Table of calculated Fermi velocity and density of states near the Fermi level: crystals of two elements

This memo collects calculated Fermi velocity and density of states near the Fermi level for 7 crystals of two elements. The calculations were run with PBE in CP2K. The calculations were performed on crystal structures previously relaxed with r2SCAN. Unlike the other columns, the mean atomic mass comes from the formula alone, not from the calculations.

```
crystal,structure,mean Fermi velocity (×10⁵ m/s),DOS within 0.2 eV of the Fermi level (states/eV per atom),mean atomic mass (u)
InP,rock salt,7.3,0.5,73
LaGe2,I4/mmm,7.0,0.4,95
LaSi2,I4/mmm,7.4,0.4,65
AuI,Cmcm,4.5,0.4,162
Al3Ag,Cmmm,10.5,0.3,47
Pt3Sn,Cu3Au type,3.1,0.3,176
LaC2,I4/mmm,8.2,0.3,54
```

The Fermi velocity ranges from 3.1 ×10⁵ m/s for Pt3Sn to 10.5 ×10⁵ m/s for Al3Ag. Without exception, the crystal that comes first by Fermi velocity comes last by mean atomic mass, and so on down the list. The series LaC2 8.2 ×10⁵ m/s, LaSi2 7.4 ×10⁵ m/s, LaGe2 7.0 ×10⁵ m/s replaces one element by the next one down its group. The Fermi velocity decreases at every step.